A table of minimum direct gaps for crystals that contain boron

This table gives calculated values of minimum direct gaps for 14 crystals that contain boron. The calculations were done with LDA in Quantum ESPRESSO. A separate method, rev-vdW-DF2, was used to relax the crystal structures before these calculations were run. The mean atomic mass is fixed by the formula alone, so it does not depend on the calculations.

```json
[
  {"crystal": "BN (Fmm2)", "minimum direct gap (eV)": 4.4, "mean atomic mass (u)": 12},
  {"crystal": "AlGa2BN4 (P3m1)", "minimum direct gap (eV)": 2.6, "mean atomic mass (u)": 29},
  {"crystal": "AlBN2 (P-62m)", "minimum direct gap (eV)": 2.6, "mean atomic mass (u)": 16},
  {"crystal": "AlB5N6 (Pm)", "minimum direct gap (eV)": 2.4, "mean atomic mass (u)": 14},
  {"crystal": "Al2GaBN4 (Pmm2)", "minimum direct gap (eV)": 2.3, "mean atomic mass (u)": 24},
  {"crystal": "ScGa2BN4 (P3m1)", "minimum direct gap (eV)": 2.2, "mean atomic mass (u)": 31},
  {"crystal": "B8PN7 (Fmm2)", "minimum direct gap (eV)": 2.2, "mean atomic mass (u)": 13},
  {"crystal": "AlGa3B2N6 (Amm2)", "minimum direct gap (eV)": 2.0, "mean atomic mass (u)": 28},
  {"crystal": "AlIn2B3N6 (P-6)", "minimum direct gap (eV)": 2.0, "mean atomic mass (u)": 31},
  {"crystal": "B6PN5 (R32)", "minimum direct gap (eV)": 1.8, "mean atomic mass (u)": 14},
  {"crystal": "YGa2BN4 (P3m1)", "minimum direct gap (eV)": 1.6, "mean atomic mass (u)": 37},
  {"crystal": "B6PN5 (P-62m)", "minimum direct gap (eV)": 1.0, "mean atomic mass (u)": 14},
  {"crystal": "AlB2P3 (Cmcm)", "minimum direct gap (eV)": 0.8, "mean atomic mass (u)": 24},
  {"crystal": "Al3B3PN5 (P3m1)", "minimum direct gap (eV)": 0.3, "mean atomic mass (u)": 18}
]
```

Of the crystals in the table, BN has the largest minimum direct gap, at 4.4 eV, and Al3B3PN5 has the smallest, at 0.3 eV. There is no clear link between the mean atomic mass and the minimum direct gap among these crystals. Splitting the table in two is useful here: the 5 crystals that contain phosphorus average 1.2 eV in minimum direct gap, and the others average 2.5 eV.

A calculation like this says nothing about whether all of these crystals can be made. Some exist only on paper.